Band gap and volume per atom of crystals that contain arsenic, calculated values

The table lists 12 crystals that contain arsenic. For each, the band gap and volume per atom come from PW91 calculations run in GPAW 26.7.0. PW91 usually gives volumes slightly larger than measured, and so densities slightly too low.

```
crystal,band gap (eV),volume per atom (Å³)
BaMg2As2 (P-3m1),1.09,27.4
AlIn3As3P (Amm2),0.20,26.9
GaInAs2 (P3m1),0.00,26.6
AlInAs2 (P-4m2),0.48,26.2
Si3As4 (P6_3/m),0.00,25.5
Ga2AsP (R3m),0.65,22.5
Ga3As2N (Cmc2_1),0.40,19.1
AlBAs2 (R3m),0.45,18.7
NbAs (I4_1md),0.00,17.7
OsAs2 (Pnnm),0.56,17.4
RuAs2 (Pnnm),0.43,17.2
LiAs (P4/mmm),0.00,16.4
```

In this table the band gap and the volume per atom show no clear relation.